Table of computed minimum direct gaps for crystals with the cubic perovskite structure

For 11 crystals with the cubic perovskite structure, the minimum direct gaps given here were obtained from calculations with PBE, performed in GPAW. The atomic positions and cell shapes were taken from earlier relaxations carried out with r2SCAN. Unlike the other quantities, the mean atomic mass is determined by the formula alone and was not calculated.

| crystal | mean atomic mass (u) | minimum direct gap (eV) |
|---|---|---|
| CaZrO3 | 36 | 3.46 |
| CsHgF3 | 78 | 2.86 |
| CaTiO3 | 27 | 2.39 |
| SrSnO3 | 51 | 2.25 |
| BaTiO3 | 47 | 1.81 |
| PbTiO3 | 61 | 1.62 |
| CsPbBr3 | 116 | 1.61 |
| CsCdBr3 | 97 | 1.13 |
| BaSnO3 | 61 | 1.07 |
| CsGeBr3 | 89 | 0.58 |
| CsSnBr3 | 98 | 0.45 |

The minimum direct gap and the mean atomic mass vary largely in opposite directions: a larger minimum direct gap usually coincides with a lower mean atomic mass. CsHgF3 and BaTiO3 do not follow the tendency. The minimum direct gap is 2.86 eV for CsHgF3 and 1.81 eV for BaTiO3, so larger for CsHgF3, while the mean atomic mass of CsHgF3 (78 u) is higher than that of BaTiO3 (47 u). In the comparison of CsPbBr3 with CsGeBr3, the expected relation is again not observed: CsPbBr3 shows the larger minimum direct gap (1.61 eV versus 0.58 eV), and yet its mean atomic mass of 116 u is higher than the value of 89 u for CsGeBr3. The 4 crystals that contain bromine have a mean minimum direct gap of 0.94 eV, while the remaining crystals have a mean of 2.21 eV. The values of the minimum direct gap span the interval between 0.45 eV, found for CsSnBr3, and 3.46 eV, found for CaZrO3.